Using GPAW with r2SCAN, we computed the band gaps of 6 crystals that contain bismuth, and the table reports the results. Relaxation of the crystal structures had been carried out earlier, with PBEsol. The column for the mean atomic mass is derived from the formula rather than from the calculations.

\begin{tabular}{lrrr}
\hline
crystal & structure & mean atomic mass (u) & band gap (eV) \\
\hline
BiVO4 & I4\_1/amd & 53.99 & 2.747 \\
HfTiCuBi3 & Pmm2 & 152.81 & 0.000 \\
GaRu2Bi & P2\_1 & 120.21 & 0.000 \\
PtBi & CsCl type & 202.03 & 0.000 \\
LuAl2BiO6 & P4/mmm & 53.39 & 3.003 \\
Na3Bi & Fm-3m & 69.49 & 0.290 \\
\hline
\end{tabular}

The band gap and the mean atomic mass broadly move in opposite directions: a larger band gap usually goes with a lower mean atomic mass.